**Crystals of space group R-3m: effective hole mass and minimum direct gap**

Below, effective hole mass and minimum direct gap for 16 crystals of space group R-3m. All of it was calculated in VASP at the r2SCAN level. The crystal structures were relaxed beforehand with PBEsol, a different method from the one used here.

<table>
<tr><th>crystal</th><th>hole mass (mₑ)</th><th>minimum direct gap (eV)</th></tr>
<tr><td>Mg3ZnSe4</td><td>0.58</td><td>1.83</td></tr>
<tr><td>HfSn3S8</td><td>0.88</td><td>1.11</td></tr>
<tr><td>YSc2InN4</td><td>0.42</td><td>1.97</td></tr>
<tr><td>YInN2</td><td>0.45</td><td>1.73</td></tr>
<tr><td>TiSn3S8</td><td>0.85</td><td>0.82</td></tr>
<tr><td>Al4C3</td><td>0.74</td><td>2.38</td></tr>
<tr><td>InBN2</td><td>0.47</td><td>1.05</td></tr>
<tr><td>YAl4N5</td><td>0.48</td><td>1.68</td></tr>
<tr><td>CuAgCl2</td><td>1.00</td><td>0.65</td></tr>
<tr><td>ZrHfO4</td><td>0.71</td><td>4.21</td></tr>
<tr><td>MgGeN2</td><td>0.69</td><td>3.45</td></tr>
<tr><td>CuRhO2</td><td>2.10</td><td>1.49</td></tr>
<tr><td>Sc2Al2InN5</td><td>0.64</td><td>2.14</td></tr>
<tr><td>YSc2Al2N5</td><td>0.45</td><td>1.86</td></tr>
<tr><td>ZrGeO4</td><td>0.95</td><td>2.57</td></tr>
<tr><td>YGa4N5</td><td>0.92</td><td>1.24</td></tr>
</table>

The effective hole mass spans from YSc2InN4, at 0.42 mₑ, to CuRhO2, at 2.10 mₑ. Plot effective hole mass against minimum direct gap for this set and you get a scatter without an obvious trend. Split the table: the 3 crystals that contain oxygen average 1.25 mₑ in effective hole mass, the remaining ones 0.66 mₑ. Calculations of this kind cannot show whether each of these crystals can be made, and some of them exist only on paper.